# The minimum direct gaps of crystals of four elements

The table summarizes LDA results from GPAW for the minimum direct gaps of 12 crystals of four elements. We used crystal structures relaxed earlier with PBE. The mean atomic mass is not a calculated result but follows directly from the chemical formula.

<table>
<tr><th>crystal</th><th>structure</th><th>minimum direct gap (eV)</th><th>mean atomic mass (u)</th></tr>
<tr><td>LuYAl2O6</td><td>I-42m</td><td>3.71</td><td>41.38</td></tr>
<tr><td>YAl3Ga2N6</td><td>Cm</td><td>2.67</td><td>32.78</td></tr>
<tr><td>Ba2TiSnO6</td><td>Amm2</td><td>2.30</td><td>53.72</td></tr>
<tr><td>YAlBN3</td><td>P3m1</td><td>1.98</td><td>28.12</td></tr>
<tr><td>LaLu2BiO6</td><td>P-3m1</td><td>1.74</td><td>79.38</td></tr>
<tr><td>ScGa6InN8</td><td>P-42m</td><td>1.59</td><td>43.14</td></tr>
<tr><td>CsScTeSe</td><td>Pmm2</td><td>1.46</td><td>96.11</td></tr>
<tr><td>Al2Ga3As3P2</td><td>Imm2</td><td>1.06</td><td>54.98</td></tr>
<tr><td>ZnPb2Te2S</td><td>P3m1</td><td>0.83</td><td>127.84</td></tr>
<tr><td>MgZnCd2Te4</td><td>Cm</td><td>0.78</td><td>103.11</td></tr>
<tr><td>MgCd2Te2Se</td><td>P3m1</td><td>0.58</td><td>97.22</td></tr>
<tr><td>WSiGeS6</td><td>P2</td><td>0.30</td><td>52.99</td></tr>
</table>

There is a general trend for the minimum direct gap to be smaller where the mean atomic mass is higher. Still, there are departures from the trend, such as CsScTeSe and WSiGeS6. Here CsScTeSe has the higher mean atomic mass, at 96.11 u against 52.99 u, while its minimum direct gap is larger, at 1.46 eV against 0.30 eV. A similar case is LuYAl2O6 compared with YAlBN3. Although the mean atomic mass of LuYAl2O6 is higher (41.38 u versus 28.12 u), its minimum direct gap is larger, at 3.71 eV compared with 1.98 eV. Calculations of this kind do not tell us whether all of these crystals can actually be made, and some of them exist only on paper.